Point defects in crystals that contain rhenium: maximum shift of a host atom, density of states near the Fermi level, defect formation energy and outward shift of the neighbours

We look at the maximum shift of a host atom, density of states near the Fermi level, defect formation energy and outward shift of the neighbours of 11 point defects in crystals that contain rhenium. The numbers are calculated, not measured. The method is PBEsol, and the program is VASP.

| crystal | crystal structure | defect | max. shift of a host atom (Å) | DOS within 0.4 eV of the Fermi level (states/eV per atom) | defect formation energy (eV) | mean outward shift of neighbours (Å) |
|---|---|---|---|---|---|---|
| PtRuRe2Si2 | Pmn2_1 | Si vacancy (next to 3 Pt, 5 Re and 1 Ru), cell of 23 atoms | 0.52 | 0.58 | 2.74 | -0.12 |
| ReMoTe2S2 | Imm2 | S vacancy (next to 2 Mo and 1 Re), cell of 23 atoms | 0.06 | 0.42 | 3.89 | -0.04 |
| AlRe2 | I4/mmm | Re vacancy, cell of 26 atoms | 0.09 | 0.48 | 2.75 | -0.03 |
| Ti2ReB2 | P4/mbm | Re-on-Ti antisite, cell of 30 atoms | 0.02 | 0.29 | 0.78 | -0.01 |
| Ru3Re | P6_3/mmc | Re-on-Ru antisite, cell of 24 atoms | 0.01 | 0.70 | -0.08 | 0.00 |
| IrRe3 | I4/mmm | Ir-on-Re antisite (site 1 of 2), cell of 32 atoms | 0.02 | 0.78 | 0.21 | 0.00 |
| Re2C | P6_3/mmc | Re vacancy, cell of 23 atoms | 0.11 | 0.38 | 4.75 | 0.01 |
| Re2W | P-3m1 | W-on-Re antisite (next to 9 Re and 3 W), cell of 24 atoms | 0.03 | 0.84 | 0.53 | 0.02 |
| ReTcO6 | P4/mmm | O vacancy (next to 2 Re), cell of 31 atoms | 0.16 | 0.31 | 3.62 | 0.03 |
| Re3As2S3 | P-62m | As-on-Re antisite, cell of 24 atoms | 0.19 | 0.57 | 0.10 | 0.09 |
| ReW2O9 | Cmmm | O vacancy (site 1 of 4), cell of 23 atoms | 0.25 | 0.26 | 3.81 | 0.23 |

The density of states near the Fermi level is highest for the W-on-Re antisite in Re2W (0.84 states/eV per atom). It is lowest for the O vacancy in ReW2O9 (0.26 states/eV per atom). A higher defect formation energy usually means a lower density of states near the Fermi level in this table. The link is a tendency, not an exact one. An exception appears with the S vacancy in ReMoTe2S2 and the Re-on-Ti antisite in Ti2ReB2. Of the two, the S vacancy in ReMoTe2S2 has the higher defect formation energy: 3.89 eV versus 0.78 eV. Its density of states near the Fermi level, however, is higher: 0.42 states/eV per atom versus 0.29 states/eV per atom.